The shortest interatomic distance and bulk modulus of crystals of two elements

What follows is a table of shortest interatomic distance and bulk modulus for 8 crystals of two elements, all of it calculated with PBEsol in the unnamed plane-wave code.

```
crystal  structure  shortest distance (Å)  bulk modulus (GPa)
NbN      rock salt                   2.19                 333
TaRu        P4/mmm                   2.73                 275
ZrN      rock salt                   2.28                 269
Ni3Sn         Pmmn                   2.50                 191
MgO       P6_3/mmc                   2.02                 130
ScAg     CsCl type                   2.93                  92
AuSb2         Pa-3                   2.77                  86
YCu      CsCl type                   2.97                  78
```

The highest bulk modulus in the table belongs to NbN, at 333 GPa, and the lowest to YCu, at 78 GPa. I see a general tendency for the shortest interatomic distance to be smaller when the bulk modulus is higher. It is a tendency, not a law. The tendency does not hold for TaRu compared with MgO. Although the bulk modulus of TaRu is higher (275 GPa against 130 GPa), its shortest interatomic distance, 2.73 Å, is larger than the 2.02 Å of MgO.